# The density and mean nearest-neighbour distance of crystals of the Cu3Au type

With SCAN in GPAW 26.7.0, the density and mean nearest-neighbour distance were calculated for 16 crystals of the Cu3Au type, and the table collects the results. Only the mean atomic mass is taken directly from the formula.

```
crystal	density (g/cm³)	mean atomic mass (u)	mean nearest-neighbour distance (Å)
AlCo3	7.348	50.95	2.535
Al3Rh	5.393	45.96	2.715
NiMo3	10.144	86.64	2.717
Ga3Rh	8.941	78.02	2.736
PtMo3	13.264	120.73	2.775
InPt3	18.460	175.01	2.813
InAg3	10.050	109.61	2.948
YGa3	6.540	74.52	2.991
YAl3	3.698	42.46	2.999
YIn3	7.445	108.34	3.245
YTl3	11.277	175.51	3.319
NaPb3	9.348	161.15	3.434
CaPb3	9.427	165.42	3.454
LaPb3	10.616	190.13	3.478
SrPb3	9.585	177.30	3.515
BaPb3	9.579	189.73	3.596
```

- Crystals with a larger mean nearest-neighbour distance tend to have a higher mean atomic mass as well.
- A counterexample is YAl3, whose mean nearest-neighbour distance of 2.999 Å is larger than the 2.717 Å of NiMo3, while its mean atomic mass, 42.46 u, is lower than the 86.64 u found for NiMo3.
- No crystal in the table exceeds the mean nearest-neighbour distance of BaPb3 (3.596 Å), and none falls below that of AlCo3 (2.535 Å).
- Moving one element down its group, as in YAl3 2.999 Å, YGa3 2.991 Å, YIn3 3.245 Å, YTl3 3.319 Å, gives no steady trend in the mean nearest-neighbour distance.